# Table of mean nearest-neighbour distance and band gap for films that contain sodium

This table lists the mean nearest-neighbour distance and band gap of 11 films that contain sodium. All values were calculated with LDA in Quantum ESPRESSO.

| crystal | crystal structure | film | mean nearest-neighbour distance (Å) | band gap (eV) |
|---|---|---|---|---|
| Na2YScF8(11-20) | – | 8 Å, Sc at the surface | 2.07 | 6.4 |
| NaYF4(11-20) | – | 8 Å, Y at the surface | 2.16 | 6.1 |
| Cs2NaScF6(110) | Fm-3m | 6.1 Å | 2.17 | 6.0 |
| NaF(001) | rock salt | 6.8 Å | 2.24 | 5.9 |
| Na2YSbF8(11-20) | – | 8 Å, Sb at the surface | 2.14 | 4.7 |
| Na2YTlF8(11-20) | – | 8 Å, Tl at the surface | 2.17 | 3.5 |
| NaNbO3(11-20) | R3c | 10.8 Å | 1.95 | 2.6 |
| NaLa2Tl3(110) | – | 8 Å, La at the surface | 3.24 | 0.0 |
| NaTl3Cd2(110) | – | 8 Å, Cd at the surface | 3.16 | 0.0 |
| NaTl(110) | – | 8 Å, Na at the surface | 3.14 | 0.0 |
| NaTl3Pb2(110) | – | 8 Å, Pb at the surface | 3.23 | 0.0 |

Of all crystals here, NaLa2Tl3(110) has the largest mean nearest-neighbour distance: 3.24 Å. NaNbO3(11-20) has the smallest mean nearest-neighbour distance: 1.95 Å. Compare the band gap with the mean nearest-neighbour distance. On the whole, a larger band gap comes with a smaller mean nearest-neighbour distance. Compare Cs2NaScF6(110) with NaNbO3(11-20). The band gap is 6.0 eV for Cs2NaScF6(110) and 2.6 eV for NaNbO3(11-20). By the tendency, you would expect the opposite of what we find: the mean nearest-neighbour distance of Cs2NaScF6(110) is larger, 2.17 Å against 1.95 Å.